### Calculated maximum shift of a host atom, defect formation energy and outward shift of the neighbours for point defects in crystals that contain osmium

For 11 point defects in crystals that contain osmium, the table gives the maximum shift of a host atom, defect formation energy and outward shift of the neighbours as calculated with MACE-MPA-0 in MACE.

```
crystal     crystal structure                                                                             defect  max. shift of a host atom (Å)  defect formation energy (eV)  mean outward shift of neighbours (Å)
Ba2LiOsO6               Fm-3m                                                Li-on-Os antisite, cell of 40 atoms                            0.2                           6.6                                   0.2
CsRbOs4O12              F-43m                                          O vacancy (site 2 of 2), cell of 35 atoms                            0.4                           3.2                                   0.1
OsS2                     Pa-3                                                 S-on-Os antisite, cell of 24 atoms                            0.1                           2.9                                   0.1
Ba2NaOsO6               Fm-3m                                                       Ba vacancy, cell of 29 atoms                            0.2                           6.0                                   0.1
CsOs2O6                 Fd-3m                                                       Cs vacancy, cell of 35 atoms                            0.1                           3.1                                   0.0
OsSi                       R3  Si vacancy (4-fold site), +1% biaxial strain in the (111) plane, cell of 31 atoms                            0.2                           2.1                                   0.0
Os                        hcp                                                       Os vacancy, cell of 35 atoms                            0.0                           3.1                                   0.0
Pt4Os                    R-3m                                                       Os vacancy, cell of 34 atoms                            0.1                           1.1                                   0.0
TiOsP                   P-62m                                                       Os vacancy, cell of 26 atoms                            0.2                           0.9                                   0.0
LaOs4As12                Im-3                                                Os-on-As antisite, cell of 34 atoms                            0.1                           2.8                                  -0.1
EuOs4Sb12                Im-3                                                Os-on-Sb antisite, cell of 34 atoms                            0.5                           2.5                                  -0.2
```

The highest defect formation energy belongs to the Li-on-Os antisite in Ba2LiOsO6 at 6.6 eV, the lowest defect formation energy to the Os vacancy in TiOsP at 0.9 eV. Defect formation energy and outward shift of the neighbours mostly rise together: a higher defect formation energy usually means a larger outward shift of the neighbours.

Not all crystals follow this. The Os-on-As antisite in LaOs4As12 has a higher defect formation energy than the Os vacancy in Pt4Os (2.8 eV against 1.1 eV) but a smaller outward shift of the neighbours (-0.1 Å against 0.0 Å). Averaged over the 4 crystals that contain oxygen, the defect formation energy is 4.7 eV. For the others it is 2.2 eV.

Each defect is neutral, and its energy counts atoms as exchanged with the pure elements.